The table below lists the density, volume per atom and formation energy of 7 crystals that contain silicon, as calculated with vdW-DF-cx in SIESTA. It should be stated that the mean atomic mass follows from the formula alone and is not a calculated quantity.

| crystal | structure | density (g/cm³) | mean atomic mass (u) | volume per atom (Å³) | formation energy (eV/atom) |
|---|---|---|---|---|---|
| MgSiN2 | Pna2_1 | 3.1 | 20.10 | 10.895 | -1.46 |
| Si3N4 | Fd-3m | 3.9 | 20.04 | 8.447 | -1.30 |
| Ni3PtSi8 | Pm-3m | 5.8 | 49.65 | 14.192 | -0.35 |
| TiSiC2 | P-4m2 | 3.5 | 24.99 | 11.840 | -0.15 |
| SiGeSn3 | R3m | 5.1 | 91.37 | 30.012 | 0.08 |
| Ga4SiPb | R3m | 6.5 | 85.70 | 21.730 | 0.13 |
| Si3Sn | P3m1 | 3.5 | 50.74 | 23.956 | 0.15 |

On the whole, volume per atom and mean atomic mass move in the same direction across the table, although individual crystals depart from this. The comparison of Si3Sn with Ga4SiPb runs against this tendency. Although the volume per atom of Si3Sn is larger, at 23.956 Å³ compared with 21.730 Å³, its mean atomic mass of 50.74 u is lower than the 85.70 u of Ga4SiPb.